For 10 films that contain nickel, the work function, density of states near the Fermi level and surface energy were calculated with r2SCAN using GPAW, and the results are given below.

| crystal | crystal structure | film | work function (eV) | DOS within 0.2 eV of the Fermi level (states/eV per atom) | surface energy (J/m²) |
|---|---|---|---|---|---|
| NiRu(110) | P4/mmm | 5.4 Å | 4.814 | 1.504 | 2.8 |
| LuNi2B2C(100) | I4/mmm | 6.9 Å | 4.307 | 0.486 | 2.5 |
| ZnNi(110) | P4/mmm | 9.4 Å | 4.516 | 0.453 | 1.9 |
| NiSi(010) | Pmmn | 16.4 Å | 4.931 | 0.284 | 1.8 |
| NiCu6(100) | C2/m | 12.4 Å | 4.637 | 0.416 | 1.7 |
| YAl3Ni(010) | Pnma | 8.0 Å | 4.090 | 0.513 | 1.6 |
| NiPdGe2(010) | Pmc2_1 | 12.0 Å | 4.258 | 0.455 | 1.6 |
| Ni3S2(0001) | R32 | 9.3 Å | 5.363 | 0.798 | 1.4 |
| CoNiSi2(001) | P2_1 | 13.3 Å | 4.832 | 0.455 | 1.3 |
| MgGaNi2(110) | Heusler | 8.3 Å | 4.314 | 0.476 | 1.3 |

The data give no sign of a clear connection between work function and density of states near the Fermi level. The density of states near the Fermi level ranges from 0.284 states/eV per atom for NiSi(010) to 1.504 states/eV per atom for NiRu(110).